The following table summarises the volume per atom and density of 14 crystals that contain copper, each calculated with PET-OMat-S as implemented in UPET.

```
crystal              volume per atom (Å³)  density (g/cm³)
TaCu3S4 (P-43m)                     21.14            4.908
Mg2CdCu3As4 (P-42m)                 20.71            5.224
In2CuRh (P4/mmm)                    17.10            9.615
CuPdSi4 (R-3m)                      15.64            4.995
CuPd3 (I4/mmm)                      14.52           10.948
CuAgRu (I4mm)                       14.47           10.426
Na3CuO2 (Ibam)                      14.06            3.238
Co2Cu (P4/mmm)                      13.65            7.355
NiCuIrMo (Pmmm)                     13.22           12.891
Cu4W (I4/m)                         12.73           11.424
Al3CoNiCu (Amm2)                    12.26            5.919
CoCu3 (Cu3Au type)                  11.63            8.907
NiCu3 (Pmm2)                        11.49            9.006
InCuC2O6 (R-3)                      10.95            4.524
```

Among the crystals in the table, TaCu3S4 has the largest volume per atom (21.14 Å³) and InCuC2O6 has the smallest volume per atom (10.95 Å³). In this table, the density and the volume per atom show no clear relation to each other. The density of a crystal is its mean atomic mass divided by its volume per atom. With the mass in u and the volume in Å³, multiplying by 1.6605 gives the density in g/cm³. The density hardly distinguishes TaCu3S4 (4.908 g/cm³) from CuPdSi4 (4.995 g/cm³), but the volume per atom does: 21.14 Å³ against 15.64 Å³.